**Calculated values of defect formation energy and outward shift of the neighbours for point defects in crystals that contain tellurium**

We calculated the defect formation energy and outward shift of the neighbours of 9 point defects in crystals that contain tellurium with SevenNet-l3i5, using SevenNet, and collect the results in the table below.

```
crystal        crystal structure                                                                                       defect  defect formation energy (eV)  mean outward shift of neighbours (Å)
Cd2Hg3Te3Se2                  Cm                                                   Hg vacancy (site 3 of 3), cell of 29 atoms                           0.9                                 -0.30
NiTe2                       Pa-3                                                                 Te vacancy, cell of 23 atoms                           0.9                                  0.17
InBi2SbTe3Se3                  –                           Sb-on-Bi antisite (next to 4 Se and 2 Te), sheet, cell of 20 atoms                           0.3                                 -0.05
Zn3TeSeS                    P3m1                                          Zn vacancy (next to 1 S and 3 Te), cell of 23 atoms                           1.7                                 -0.24
Mg2Cd4TeS5                  P3m1                                                                 Te vacancy, cell of 47 atoms                           2.3                                  0.23
SrHfSb2Te2                  Pmm2  Sr-on-Te antisite (9-fold site), −0.75% biaxial strain in the (100) plane, cell of 24 atoms                           0.7                                  0.03
Sb2Te2Se                       –                                                   Sb-on-Se antisite, sheet, cell of 35 atoms                           0.7                                 -0.02
NaSbTeSe                     R3m                                                          Se-on-Na antisite, cell of 28 atoms                           2.1                                 -0.01
GaInTe2                     P2/m                                            In-on-Ga antisite (site 1 of 2), cell of 24 atoms                          -0.2                                  0.05
```

We find no evident connection between the defect formation energy and the outward shift of the neighbours for this set of crystals. The largest outward shift of the neighbours in the table belongs to the Te vacancy in Mg2Cd4TeS5 (0.23 Å) and the smallest outward shift of the neighbours to the Hg vacancy in Cd2Hg3Te3Se2 (-0.30 Å). Averaged over the 5 crystals that contain selenium, the outward shift of the neighbours is -0.12 Å, against 0.12 Å for the others.